## Calculated degree of spin polarisation near the Fermi level and formation energy of crystals of space group Amm2

In the following table I have gathered the degree of spin polarisation near the Fermi level and formation energy of 17 crystals of space group Amm2, which were obtained from PBEsol calculations carried out in Quantum ESPRESSO.

| crystal | degree of spin polarisation (%) | formation energy (eV/atom) |
|---|---|---|
| Co2PdPt3Si3 | 72.87 | -0.479 |
| VWO5 | 65.69 | -2.206 |
| Co5PtSi3 | 57.69 | -0.388 |
| CoPd3Ge2 | 52.60 | -0.139 |
| SrFeCuO3 | 48.55 | -1.533 |
| Co3Cu3Sn2 | 44.85 | 0.068 |
| MnFeNi3Pd3 | 44.67 | -0.089 |
| Co3Cu3Sb2 | 40.60 | 0.130 |
| Fe3Ni2Re3 | 34.14 | 0.024 |
| FeCoB2 | 33.28 | -0.428 |
| VMnAl2B2 | 31.64 | -0.481 |
| Cr3Ga2Fe3 | 29.11 | 0.017 |
| FePdB2 | 13.31 | -0.159 |
| Co3Pt2Re3 | 11.50 | -0.040 |
| Hf2VRu3Si3 | 10.80 | -0.813 |
| Co4Ir2WMo | 9.03 | -0.157 |
| SrCaRu2O6 | 0.69 | -1.882 |

- In this table, the formation energy and the degree of spin polarisation near the Fermi level do not seem to be related in any clear way.
- The degree of spin polarisation near the Fermi level ranges from 0.69 % for SrCaRu2O6, which has the lowest degree of spin polarisation near the Fermi level, up to 72.87 % for Co2PdPt3Si3, which has the highest degree of spin polarisation near the Fermi level.
- Co2PdPt3Si3 and VMnAl2B2 have nearly the same formation energy (-0.479 eV/atom and -0.481 eV/atom), but their degree of spin polarisation near the Fermi level differs clearly, being 72.87 % for Co2PdPt3Si3 and 31.64 % for VMnAl2B2.